**Formation energy, volume per atom and density of crystals of space group P4/mbm**

The formation energy, volume per atom and density of 7 crystals of space group P4/mbm are shown below. They were computed with MACE at the MACE-MPA-0 level. The mean atomic mass depends only on the formula. The calculations do not affect it.

```
crystal,formation energy (eV/atom),mean atomic mass (u),volume per atom (Å³),density (g/cm³)
SrTiO3,-3.296,36.70,12.260,5.0
Sr2RuSnO6,-2.130,49.10,13.137,6.2
Sr2NbRuO6,-2.498,46.52,13.158,5.9
SrHfO3,-3.545,62.82,13.958,7.5
SrZrO3,-3.387,45.37,14.438,5.2
Zn3Ge2,0.212,68.28,17.926,6.3
Hf2In5,-0.154,133.01,23.653,9.3
```

Among these crystals, the volume per atom is largest for Hf2In5 and smallest for SrTiO3. The values are 23.653 Å³ and 12.260 Å³. The table shows a tendency. The larger the volume per atom, the higher the mean atomic mass, in most cases. SrZrO3 goes against this tendency when set beside Sr2RuSnO6. Its volume per atom is larger (14.438 Å³ against 13.137 Å³). Its mean atomic mass is lower (45.37 u against 49.10 u). In the series SrTiO3 12.260 Å³, SrZrO3 14.438 Å³, SrHfO3 13.958 Å³, one element moves down its group. The volume per atom does not change in one direction throughout.